## Table of formation energy, density and mean nearest-neighbour distance for crystals that contain phosphorus

The table lists the formation energy, density and mean nearest-neighbour distance of 14 crystals that contain phosphorus, calculated with PBE+D3(BJ) in VASP. The column for mean atomic mass is derived from the formula alone. It is not clear from calculations of this kind whether all of these crystals can be made. Some are known only on paper.

| crystal | formation energy (eV/atom) | density (g/cm³) | mean atomic mass (u) | mean nearest-neighbour distance (Å) |
|---|---|---|---|---|
| InB7P4N4 (Pmm2) | -0.2844 | 3.0 | 23.15 | 1.61 |
| Al2B4P3N3 (Cm) | -0.3395 | 2.5 | 19.35 | 1.64 |
| As5P3O12 (P1) | -1.3583 | 3.7 | 32.98 | 1.71 |
| ScB5P6 (Amm2) | 0.1912 | 2.6 | 23.74 | 1.90 |
| Ta2PIN2 (Pc) | -0.5631 | 7.9 | 91.30 | 2.26 |
| InSbPN (P3m1) | 0.3222 | 5.2 | 70.39 | 2.34 |
| GaAsP2 (Cm) | -0.0258 | 4.5 | 51.65 | 2.36 |
| As3P (Cm) | 0.0647 | 5.1 | 63.93 | 2.40 |
| Al3As2P (I-4m2) | -0.4653 | 3.3 | 43.63 | 2.41 |
| Ge2SnPb3P6 (P31m) | 0.1291 | 5.3 | 89.28 | 2.45 |
| Cd2AsPTe6 (P31m) | -0.0100 | 6.1 | 109.63 | 2.60 |
| P4Te3 (R-3m) | 0.1763 | 5.6 | 72.39 | 2.65 |
| CuSbPI (P3m1) | -0.0532 | 6.1 | 85.80 | 2.65 |
| BiAsPI (P3m1) | -0.0590 | 7.0 | 110.44 | 2.82 |

- Where the density is higher, the mean atomic mass is usually higher too.
- InB7P4N4 has a higher density than ScB5P6 (3.0 g/cm³ against 2.6 g/cm³), yet its mean atomic mass is lower: 23.15 u against 23.74 u.
- Density is mean atomic mass divided by volume per atom. For ScB5P6 the volume per atom is 15.455 Å³, for InB7P4N4 it is 12.761 Å³. This larger volume more than offsets the heavier atoms of ScB5P6, which makes ScB5P6 the less dense crystal.
- Averaged over the 3 crystals that contain boron, the density is 2.7 g/cm³, compared with 5.4 g/cm³ for the rest.
- Of all entries, Ta2PIN2 has the highest density, 7.9 g/cm³, and Al2B4P3N3 the lowest, 2.5 g/cm³.